**Point defects in crystals that contain silicon: maximum shift of a host atom and outward shift of the neighbours**

The table below lists the maximum shift of a host atom and outward shift of the neighbours of 16 point defects in crystals that contain silicon, all calculated with SevenNet-l3i5 in SevenNet 0.13.0.

| crystal | crystal structure | defect | max. shift of a host atom (Å) | mean outward shift of neighbours (Å) |
|---|---|---|---|---|
| SiGe | Cm | Si vacancy (next to 1 Ge and 3 Si), cell of 35 atoms | 2.08 | -0.55 |
| Si2Ge5Sn | P3m1 | Sn vacancy, cell of 31 atoms | 0.47 | -0.46 |
| SiGe3 | P-6m2 | Ge vacancy (site 1 of 3), cell of 31 atoms | 0.38 | -0.36 |
| Si5Ge3 | Cm | Ge vacancy (site 3 of 3), cell of 31 atoms | 0.37 | -0.34 |
| SiO2 | Ima2 | O vacancy (site 1 of 3), cell of 35 atoms | 0.55 | -0.31 |
| YTaSi2O8 | I-4 | O vacancy (site 2 of 2), cell of 23 atoms | 0.27 | -0.26 |
| TiSi2 | Fddd | Si vacancy, −3% biaxial strain in the (010) plane, cell of 35 atoms | 0.21 | -0.06 |
| Si3Ge5 | P3m1 | Si-on-Ge antisite (site 1 of 5), cell of 32 atoms | 0.05 | -0.05 |
| SiGe5N8 | R-3m | N vacancy (next to 4 Ge), cell of 27 atoms | 0.20 | -0.04 |
| HfTiSi4 | F222 | Ti vacancy, cell of 35 atoms | 0.12 | -0.04 |
| BeFeNiSi | F-43m | Be-on-Ni antisite, cell of 32 atoms | 0.03 | 0.01 |
| HfPtSi | Pnma | Si-on-Hf antisite, cell of 24 atoms | 0.22 | 0.01 |
| Zr3SiGe2N8 | Imm2 | N vacancy (next to 1 Ge and 3 Zr), cell of 27 atoms | 0.65 | 0.01 |
| Si7Ge | P-4m2 | Ge-on-Si antisite (site 2 of 4), −3% biaxial strain in the (001) plane, cell of 32 atoms | 0.04 | 0.04 |
| SiGeSn | P3m1 | Ge-on-Si antisite (next to 3 Ge and 1 Sn), cell of 24 atoms | 0.06 | 0.04 |
| ZrTi3Si8 | C222 | Si-on-Ti antisite (site 1 of 2), cell of 24 atoms | 0.14 | 0.07 |

The maximum shift of a host atom is largest for the Si vacancy in SiGe, at 2.08 Å, and smallest for the Be-on-Ni antisite in BeFeNiSi, at 0.03 Å. There is a general tendency for the maximum shift of a host atom to be smaller where the outward shift of the neighbours is larger. One exception concerns the N vacancy in Zr3SiGe2N8 and the O vacancy in YTaSi2O8. The outward shift of the neighbours is larger for the N vacancy in Zr3SiGe2N8 (0.01 Å) than for the O vacancy in YTaSi2O8 (-0.26 Å), while the maximum shift of a host atom of the N vacancy in Zr3SiGe2N8, at 0.65 Å, is larger than that of the O vacancy in YTaSi2O8, at 0.27 Å.